The table collects the calculated mean nearest-neighbour distance, surface energy and band gap of 10 films that contain cadmium, obtained with r2SCAN as implemented in the unnamed code.

<table>
<tr><th>crystal</th><th>crystal structure</th><th>film</th><th>mean nearest-neighbour distance (Å)</th><th>surface energy (J/m²)</th><th>band gap (eV)</th></tr>
<tr><td>CdPb4Te5(110)</td><td>I4/m</td><td>14.2 Å</td><td>3.002</td><td>0.271</td><td>0.919</td></tr>
<tr><td>CdHg2Te2Se(11-20)</td><td>P3m1</td><td>9.2 Å</td><td>2.702</td><td>0.171</td><td>1.166</td></tr>
<tr><td>Mg2Cd3Te3Se2(010)</td><td>Cm</td><td>8.9 Å</td><td>2.636</td><td>0.344</td><td>2.326</td></tr>
<tr><td>Cd2SeS(100)</td><td>P4/nmm</td><td>8.0 Å</td><td>2.575</td><td>0.375</td><td>1.122</td></tr>
<tr><td>ZnCd2Hg3Te3S3(010)</td><td>Cm</td><td>6.5 Å</td><td>2.520</td><td>0.260</td><td>1.274</td></tr>
<tr><td>Cd5TeSeS3(11-20)</td><td>R3m</td><td>4.2 Å</td><td>2.516</td><td>0.298</td><td>2.420</td></tr>
<tr><td>Mg2ZnCdSe4(100)</td><td>I-42m</td><td>8.9 Å</td><td>2.442</td><td>1.161</td><td>0.616</td></tr>
<tr><td>CdO(001)</td><td>rock salt</td><td>18.8 Å</td><td>2.348</td><td>0.769</td><td>0.203</td></tr>
<tr><td>ScInCdO4(11-20)</td><td>R3m</td><td>5.2 Å</td><td>2.043</td><td>1.224</td><td>1.805</td></tr>
<tr><td>Mg2CdO3(10-10)</td><td>P-3m1</td><td>5.4 Å</td><td>1.948</td><td>2.461</td><td>0.321</td></tr>
</table>

Crystals with a larger mean nearest-neighbour distance tend to have a lower surface energy. An exception to this tendency is provided by Mg2Cd3Te3Se2(010) and ZnCd2Hg3Te3S3(010): Mg2Cd3Te3Se2(010) has the larger mean nearest-neighbour distance of the two (2.636 Å against 2.520 Å), yet its surface energy (0.344 J/m²) is higher than that of ZnCd2Hg3Te3S3(010) (0.260 J/m²). When the table is divided into the 3 crystals that contain oxygen and the others, mean surface energies of 1.485 J/m² and 0.411 J/m² are found, respectively.